Listed here are 7 crystals with the rutile structure that contain fluorine with their band gaps. The values were calculated with PBEsol, using the unnamed code. Unlike the other columns, the mean atomic mass comes from the formula rather than from the calculations.

| crystal | band gap (eV) | mean atomic mass (u) |
|---|---|---|
| WF2 | 0.00 | 74 |
| PdF2 | 0.00 | 48 |
| ZnF2 | 3.45 | 34 |
| CuF2 | 0.00 | 34 |
| FeF2 | 0.22 | 31 |
| MgF2 | 6.89 | 21 |
| BeF2 | 8.93 | 16 |

There is a general tendency for the mean atomic mass to be lower in crystals with a larger band gap. Compared with FeF2, ZnF2 has the larger band gap (3.45 eV against 0.22 eV) and yet the higher mean atomic mass (34 u against 31 u).